The following table gives the band gap and mean nearest-neighbour distance of 13 sheets that contain selenium, as calculated in the unnamed plane-wave code with rVV10.

| crystal | form | band gap (eV) | mean nearest-neighbour distance (Å) |
|---|---|---|---|
| TiSeS | single layer | 0.0 | 2.48 |
| Mn2SbPSe6 | 2 layers | 0.0 | 2.46 |
| MoTeSe | 4 layers | 0.0 | 2.64 |
| Ga2TeSe | 3 layers | 0.3 | 2.55 |
| GeBi2Te3Se | single layer | 0.6 | 3.01 |
| Bi3Sb5Se6S6 | single layer | 0.7 | 2.68 |
| WTeSe | turned 180°, Se over Te | 0.7 | 2.64 |
| InSe | 2 layers | 0.8 | 2.70 |
| BiSe2 | 2 layers | 0.8 | 2.64 |
| GaSe | 2 layers | 1.1 | 2.50 |
| Al2Se5 | single layer | 1.4 | 2.45 |
| AlIn3Se4 | single layer | 1.5 | 2.57 |
| MgPSe3 | 2 layers | 1.9 | 2.34 |

No consistent pattern links the mean nearest-neighbour distance to the band gap here.